# Maximum shift of a host atom and defect formation energy of point defects in crystals that contain carbon

The table below has 9 point defects in crystals that contain carbon in it. The columns are maximum shift of a host atom and defect formation energy. None of it is measured. It all comes from SevenNet-0+D3(BJ) runs in SevenNet.

```
crystal   crystal structure                                             defect  max. shift of a host atom (Å)  defect formation energy (eV)
Ge2CO2                I-4m2                        O vacancy, cell of 24 atoms                          0.164                          2.70
SiC                  P6_3mc          C vacancy (site 1 of 3), cell of 47 atoms                          0.024                          2.63
H6C6Br3N             P2_1/m          H vacancy (site 3 of 5), cell of 31 atoms                          0.249                          2.47
Al4C3                  R-3m          C vacancy (6-fold site), cell of 48 atoms                          0.079                          2.17
Si2PbC3              P6_3mc         C vacancy (next to 4 Si), cell of 35 atoms                          0.186                          2.08
Y3TlC                 Pm-3m                        C vacancy, cell of 39 atoms                          0.026                          1.92
LiC                    Immm                   C interstitial, cell of 33 atoms                          0.994                          1.64
ZrSiC2                 P3m1  Zr-on-Si antisite (site 1 of 3), cell of 36 atoms                          0.270                         -0.63
In2CS                   R3m                   O interstitial, cell of 29 atoms                          0.930                         -1.82
```

The maximum shift of a host atom runs from 0.024 Å for the C vacancy in SiC up to 0.994 Å for the C interstitial in LiC. Put the defect formation energy next to the maximum shift of a host atom. Mostly, when one goes up, the other goes down. Here's an exception. The defect formation energy of the H vacancy in H6C6Br3N, 2.47 eV, is higher than the 1.92 eV of the C vacancy in Y3TlC. Even so, the maximum shift of a host atom of the H vacancy in H6C6Br3N is larger: 0.249 Å, where the C vacancy in Y3TlC has 0.026 Å.